# Calculation of volume per atom, density and band gap for crystals that contain aluminium

The table lists the volume per atom, density and band gap of 11 crystals that contain aluminium, as calculated at the PBE+D3(BJ) level with VASP. Unlike the other quantities, the mean atomic mass follows from the composition alone and was not obtained from the calculations.

```
crystal      structure  mean atomic mass (u)  volume per atom (Å³)  density (g/cm³)  band gap (eV)
AlHO2             Pnma                 15.00                 7.378             3.38          5.869
Ga3AlN4          P-6m2                 36.52                15.289             3.97          1.495
Al2S3            P-3m1                 30.03                18.148             2.75          1.025
GaAlAs2           P3m1                 61.64                22.837             4.48          0.768
Al3GaTe2SeS       P3m1                 64.61                26.451             4.06          0.692
AlGa2B3P3N3      P-62m                 27.82                14.612             3.16          0.234
LiAlI4           P-4m2                 90.25                33.096             4.53          0.175
Na2Al2Se3S        P3m1                 46.11                24.249             3.16          0.000
AlB2Sb3           P3m1                 68.98                19.537             5.86          0.000
AlB6As7           Fmm2                 44.02                18.589             3.93          0.000
TaAlO4           P-6m2                 45.32                11.277             6.67          0.000
```

Among the crystals listed, the density is highest for TaAlO4, at 6.67 g/cm³, and lowest for Al2S3, at 2.75 g/cm³. The density and the mean atomic mass are found to rise together in most cases.

Not every pair fits. For Ga3AlN4 the density is 3.97 g/cm³ and the mean atomic mass is 36.52 u. For Na2Al2Se3S they are 3.16 g/cm³ and 46.11 u. The mean atomic mass of Ga3AlN4 is lower, although its density is higher. That Na2Al2Se3S is less dense than Ga3AlN4 while having heavier atoms is accounted for by the volume per atom alone. It is 24.249 Å³ for Na2Al2Se3S and 15.289 Å³ for Ga3AlN4, and density is the mean atomic mass divided by this volume. A further exception is observed for TaAlO4 and Al3GaTe2SeS: the density of TaAlO4 is higher (6.67 g/cm³ against 4.06 g/cm³), but its mean atomic mass is lower than that of Al3GaTe2SeS (45.32 u against 64.61 u). The lower density of Al3GaTe2SeS compared with TaAlO4 is obtained despite its heavier atoms. The reason is the volume per atom, which is 26.451 Å³ for Al3GaTe2SeS and 11.277 Å³ for TaAlO4. Density being mean atomic mass over volume per atom, the difference in volume decides the result. Averaged over the 3 crystals that contain sulfur, the density is 3.32 g/cm³. For the remaining crystals, the average is 4.50 g/cm³. The band gaps from PBE+D3(BJ) are in most cases smaller than those found by measurement.